## Table of effective hole mass, formation energy and effective electron mass for crystals of four elements

For 12 crystals of four elements, r2SCAN calculations in the unnamed plane-wave code yield the effective hole mass, formation energy and effective electron mass shown in the table.

```json
[
  {"crystal": "ZnCdHgTe3 (P3m1)", "hole mass (mₑ)": 0.1, "formation energy (eV/atom)": -0.422, "electron mass (mₑ)": 0.048},
  {"crystal": "ZnSnAsP (Cc)", "hole mass (mₑ)": 0.1, "formation energy (eV/atom)": -0.267, "electron mass (mₑ)": 0.059},
  {"crystal": "Ca2ZrTiO6 (P4/mmm)", "hole mass (mₑ)": 1.5, "formation energy (eV/atom)": -3.370, "electron mass (mₑ)": 0.642},
  {"crystal": "Na6AgAuO4 (Cmmm)", "hole mass (mₑ)": 4.4, "formation energy (eV/atom)": -1.159, "electron mass (mₑ)": 1.151},
  {"crystal": "SiGe2SnO8 (Imm2)", "hole mass (mₑ)": 1.4, "formation energy (eV/atom)": -2.026, "electron mass (mₑ)": 0.286},
  {"crystal": "Cd2SiGeP4 (I-4)", "hole mass (mₑ)": 0.3, "formation energy (eV/atom)": -0.231, "electron mass (mₑ)": 0.260},
  {"crystal": "Cs2Pb2I5Br (I4/mmm)", "hole mass (mₑ)": 0.2, "formation energy (eV/atom)": -1.360, "electron mass (mₑ)": 0.184},
  {"crystal": "AlGaSbAs (Cm)", "hole mass (mₑ)": 0.1, "formation energy (eV/atom)": -0.371, "electron mass (mₑ)": 0.068},
  {"crystal": "HfTiPb2O6 (Fm-3m)", "hole mass (mₑ)": 0.5, "formation energy (eV/atom)": -2.630, "electron mass (mₑ)": 0.844},
  {"crystal": "YScAl2O6 (P-3m1)", "hole mass (mₑ)": 1.2, "formation energy (eV/atom)": -3.527, "electron mass (mₑ)": 0.436},
  {"crystal": "Zn3Cd2Se2S3 (Cm)", "hole mass (mₑ)": 0.3, "formation energy (eV/atom)": -0.868, "electron mass (mₑ)": 0.149},
  {"crystal": "LiTa2CuO6 (R-3)", "hole mass (mₑ)": 2.5, "formation energy (eV/atom)": -2.582, "electron mass (mₑ)": 0.636}
]
```

- In general, where the effective electron mass is larger, the formation energy is lower.
- Na6AgAuO4 and YScAl2O6 go the other way. Na6AgAuO4 has the larger effective electron mass, 1.151 mₑ against 0.436 mₑ, and still its formation energy is higher, −1.159 eV/atom against −3.527 eV/atom.
- Another exception involves Cd2SiGeP4 and ZnCdHgTe3. Cd2SiGeP4 shows the larger effective electron mass, 0.260 mₑ versus 0.048 mₑ, but its formation energy of −0.231 eV/atom is higher than the −0.422 eV/atom of ZnCdHgTe3.

These calculations do not establish that every crystal here can be made. Some exist only on paper.